Table of mean nearest-neighbour distance, work function and surface energy for films with (110) faces

Each row is one of 15 films with (110) faces. The columns give the mean nearest-neighbour distance, work function and surface energy. These were calculated in VASP 6.6.1 with PBE.

| crystal | crystal structure | film | mean nearest-neighbour distance (Å) | work function (eV) | surface energy (J/m²) |
|---|---|---|---|---|---|
| LiTiO2(110) | P4/mmm | 4.2 Å | 1.988 | 2.1 | 0.635 |
| Ti3Co2Mo(110) | Fmm2 | 8.6 Å | 2.429 | 4.1 | 2.312 |
| AlCo(110) | CsCl type | 14.1 Å | 2.441 | 4.9 | 2.124 |
| CoRh(110) | P4/mmm | 7.5 Å | 2.462 | 4.9 | 2.341 |
| NbP(110) | I4_1md | 7.1 Å | 2.465 | 3.9 | 2.181 |
| NbAlCo2(110) | P4/mmm | 7.9 Å | 2.500 | 4.4 | 2.311 |
| AlFe(110) | CsCl type | 8.2 Å | 2.504 | 4.6 | 1.941 |
| Al2Cu(110) | antifluorite | 12.3 Å | 2.505 | 4.4 | 1.238 |
| WSi2(110) | I4/mmm | 9.1 Å | 2.535 | 4.3 | 2.251 |
| Al2PtRh(110) | P4/mmm | 4.4 Å | 2.559 | 4.9 | 1.382 |
| HfNiSn(110) | half-Heusler | 10.8 Å | 2.589 | 4.2 | 1.891 |
| TiNbRu2(110) | Heusler | 8.9 Å | 2.623 | 4.4 | 2.099 |
| MgPd(110) | CsCl type | 11.3 Å | 2.719 | 4.1 | 1.085 |
| ZnAu(110) | CsCl type | 9.0 Å | 2.737 | 4.7 | 0.694 |
| CdTe(110) | rock salt | 6.4 Å | 3.006 | 4.8 | 0.379 |

The mean work function is 3.5 eV for the crystals that contain titanium. There are 3 of them. The mean for all other crystals is 4.5 eV. There is no clear link between the mean nearest-neighbour distance and the work function here.